# Calculated maximum atomic spin moment and maximum gap near the Fermi level of point defects in crystals that contain chlorine

The table below contains 10 point defects in crystals that contain chlorine, together with their maximum atomic spin moment and maximum gap near the Fermi level as calculated in CP2K 2026.2 with PBEsol. The geometries used here come from a relaxation carried out beforehand with r2SCAN.

| crystal | crystal structure | defect | max. spin moment of an atom (μB) | max. gap near the Fermi level (eV) |
|---|---|---|---|---|
| KFeCl4 | P2_1/c | Se-doped, cell of 24 atoms | 3.902 | 0.289 |
| Cs2PtCl3F3 | Fmm2 | Cl vacancy (site 2 of 2), cell of 35 atoms | 0.670 | 1.105 |
| CdHClO | P6_3mc | S-doped, cell of 32 atoms | 0.717 | 1.427 |
| K2PdCl4 | P4/mmm | Cl vacancy, cell of 27 atoms | 0.663 | 1.710 |
| LiNbCl6 | R-3 | W-doped, cell of 32 atoms | 0.778 | 1.801 |
| Ba2BiSbCl2O4 | Amm2 | Bi-on-Ba antisite (site 2 of 2), cell of 30 atoms | 0.692 | 2.164 |
| K2BrCl | R-3m | Se-doped, cell of 28 atoms | 0.942 | 2.995 |
| Cs2LiYCl6 | Fm-3m | Cl vacancy, cell of 29 atoms | 0.713 | 3.842 |
| SrClF | P4/nmm | Te-doped, cell of 24 atoms | 0.759 | 3.919 |
| YClO | P4/nmm | Y vacancy, cell of 23 atoms | 0.612 | 4.172 |

- Of all crystals listed, the Y vacancy in YClO has the largest maximum gap near the Fermi level (4.172 eV), while Se-doped KFeCl4 has the smallest (0.289 eV).
- No clear connection between the maximum atomic spin moment and the maximum gap near the Fermi level can be seen among these crystals.
- Although the maximum atomic spin moment of S-doped CdHClO (0.717 μB) is close to that of the Cl vacancy in Cs2LiYCl6 (0.713 μB), their maximum gap near the Fermi level differs clearly: 1.427 eV against 3.842 eV.